We calculated the Poisson's ratio and elastic constant C12 of 6 crystals of space group I4_1/amd with SevenNet-0, using SevenNet, and collected the results in the table below.

| crystal | Poisson's ratio | C12 (GPa) |
|---|---|---|
| BSbO4 | 0.261 | 20.9 |
| CaZnO2 | 0.321 | 62.5 |
| TiO2 | 0.373 | 155.0 |
| SnO2 | 0.366 | 71.7 |
| HfO2 | 0.374 | 93.2 |
| SnSiO4 | 0.301 | 62.7 |

A higher elastic constant C12 was, as a rule, accompanied by a higher Poisson's ratio. The tendency did not hold for TiO2 compared with HfO2: with a higher elastic constant C12 (155.0 GPa against 93.2 GPa), TiO2 had a lower Poisson's ratio, 0.373 against 0.374.